Point defects in crystals that contain silver: density of states near the Fermi level and maximum atomic spin moment

This page collects calculated density of states near the Fermi level and maximum atomic spin moment for 6 point defects in crystals that contain silver. The calculations used r2SCAN in the unnamed code. Structure relaxation was done separately, with PBE.

```
crystal        crystal structure                                      defect  DOS within 0.4 eV of the Fermi level (states/eV per atom)  max. spin moment of an atom (μB)
Mg6InAg                   P4/mmm                  Mn-doped, cell of 32 atoms                                                       0.39                               4.2
Ga4FeAgSe8                    C2  Se vacancy (site 2 of 4), cell of 27 atoms                                                       0.04                               3.3
NiAgO2                      R-3m                                      25% Ge                                                       0.30                               1.2
NaSc2AgTe2Se2             P4/mmm                  Ni-doped, cell of 32 atoms                                                       0.23                               1.2
Ti6AgAu                    Fm-3m                Ti vacancy, cell of 31 atoms                                                       1.09                               1.2
InAg3O2                     R-3m                  Ni-doped, cell of 24 atoms                                                       0.18                               0.8
```

Sorting by maximum atomic spin moment does not bring any clear order into the density of states near the Fermi level. Mn-doped Mg6InAg has the largest maximum atomic spin moment here (4.2 μB). Ni-doped InAg3O2 has the smallest (0.8 μB).